# Computed density, volume per atom and Fermi velocity for crystals that contain yttrium

The density, volume per atom and Fermi velocity in this table rest on calculations with rSCAN in VASP and cover 10 crystals that contain yttrium. The formula gives the mean atomic mass directly. It is not an outcome of the calculations.

```
crystal,density (g/cm³),volume per atom (Å³),mean atomic mass (u),mean Fermi velocity (×10⁵ m/s)
YMg (CsCl type),3.40,27.607,57,3.42
YCd (CsCl type),6.42,26.041,101,4.14
YHg (CsCl type),9.43,25.502,145,4.57
YIn (CsCl type),6.40,26.419,102,4.80
YAg (CsCl type),6.85,23.837,98,5.97
YB2 (P6/mmm),5.07,12.071,37,6.57
YGa2 (P6/mmm),6.08,20.781,76,6.94
YSe (rock salt),5.85,23.812,84,8.56
YS (rock salt),4.78,20.995,60,8.95
YP2 (P6/mmm),4.50,18.565,50,10.26
```

- In most pairs of crystals, the one with the higher Fermi velocity has the smaller volume per atom.
- Compared with YB2, YS has a higher Fermi velocity (8.95 ×10⁵ m/s against 6.57 ×10⁵ m/s) and still a volume per atom that is larger (20.995 Å³ against 12.071 Å³).
- YP2 shows the highest Fermi velocity in the table, at 10.26 ×10⁵ m/s, while YMg shows the lowest Fermi velocity, at 3.42 ×10⁵ m/s.